Crystals with the antifluorite structure compared by band gap, density and lattice parameter a

The table covers 8 crystals with the antifluorite structure. Each row gives band gap, density and lattice parameter a as calculated with PBE+D3(BJ), using VASP 6.6.1.

| crystal | band gap (eV) | density (g/cm³) | a (Å) |
|---|---|---|---|
| Rb2S | 2.1 | 2.941 | 7.71 |
| Al2Au | 0.0 | 7.755 | 5.99 |
| Na2Se | 2.2 | 2.762 | 6.70 |
| Na2S | 2.7 | 1.948 | 6.43 |
| Ga2Au | 0.0 | 9.770 | 6.12 |
| Mg2Sn | 0.0 | 3.657 | 6.72 |
| Mg2Si | 0.2 | 2.067 | 6.27 |
| Ca2As | 0.0 | 3.126 | 6.91 |

As a rule, though not a strict one, a crystal with a higher density has a smaller band gap. Compare Rb2S with Mg2Si. The density is 2.941 g/cm³ for Rb2S and 2.067 g/cm³ for Mg2Si. The band gap is 2.1 eV and 0.2 eV. So Rb2S has the higher density and yet the larger band gap.